This table holds calculated formation energy, volume per atom, maximum zone-centre phonon frequency without LO shift and minimum optical phonon frequency for 12 crystals with the antifluorite structure. The calculations used LDA and were run in GPAW.

| crystal | formation energy (eV/atom) | volume per atom (Å³) | max. phonon at Γ, no LO shift (cm⁻¹) | min. optical phonon at Γ (cm⁻¹) |
|---|---|---|---|---|
| K2S | -1.1902 | 30.742 | 184 | 135.14 |
| Na2S | -1.1588 | 21.704 | 220 | 197.63 |
| Al2Pt | -0.8872 | 16.756 | 302 | 241.90 |
| Co2P | -0.7117 | 10.852 | 430 | 315.73 |
| Ga2Pd | -0.4863 | 16.590 | 187 | 168.16 |
| In2Pd | -0.4461 | 20.629 | 162 | 135.14 |
| Al2Co | -0.3398 | 14.324 | 339 | 287.14 |
| In2Rh | -0.3292 | 20.099 | 174 | 147.45 |
| In2Au | -0.2992 | 22.377 | 129 | 123.02 |
| Mg2Pb | -0.1482 | 25.463 | 212 | 178.63 |
| Zn2Pb | 0.3261 | 21.865 | 125 | 100.52 |
| V2Co | 0.3357 | 13.314 | 248 | 224.25 |

A higher minimum optical phonon frequency tends to go with a smaller volume per atom. This is a tendency, not a strict rule. An exception: Mg2Pb has a higher minimum optical phonon frequency than In2Pd (178.63 cm⁻¹ against 135.14 cm⁻¹), yet its volume per atom of 25.463 Å³ is larger than the 20.629 Å³ of In2Pd. The mean volume per atom is 12.830 Å³ for crystals that contain cobalt, of which there are 3. For the rest it is 21.803 Å³.